The following table gives the surface energy, ionisation energy, maximum atomic spin moment and electron affinity for 7 films with (100) faces. Every entry is the result of a PBE calculation performed with GPAW.

| crystal | crystal structure | film | surface energy (J/m²) | ionisation energy (eV) | max. spin moment of an atom (μB) | electron affinity (eV) |
|---|---|---|---|---|---|---|
| CeFeSi(100) | P4/nmm | 4.0 Å | 1.31 | 3.2 | 0.000 | 3.1 |
| TiBrCl(100) | P4/nmm | 9.2 Å | 0.09 | 3.6 | 1.470 | 3.4 |
| NbVO4(100) | Imm2 | 4.0 Å | 0.37 | 4.3 | 1.583 | 3.9 |
| VPO4(100) | I-4 | 5.2 Å | 0.30 | 5.7 | 1.793 | 4.9 |
| BaFe2P2O8(100) | P-1 | 8.1 Å | 0.40 | 4.5 | 3.517 | 4.1 |
| Mn2HgS3(100) | Imm2 | 4.1 Å | 0.31 | 4.6 | 4.193 | 4.4 |
| MnCdTe2(100) | Pmn2_1 | 6.9 Å | 0.25 | 4.8 | 4.204 | 4.3 |

On the whole, crystals with a higher ionisation energy also have a larger maximum atomic spin moment, although the rule is not without exceptions. I note an exception in VPO4(100) and Mn2HgS3(100). Although VPO4(100) has a higher ionisation energy (5.7 eV) than Mn2HgS3(100) (4.6 eV), its maximum atomic spin moment of 1.793 μB is smaller than the 4.193 μB found for Mn2HgS3(100). The maximum atomic spin moment ranges from 0.000 μB for CeFeSi(100) to 4.204 μB for MnCdTe2(100).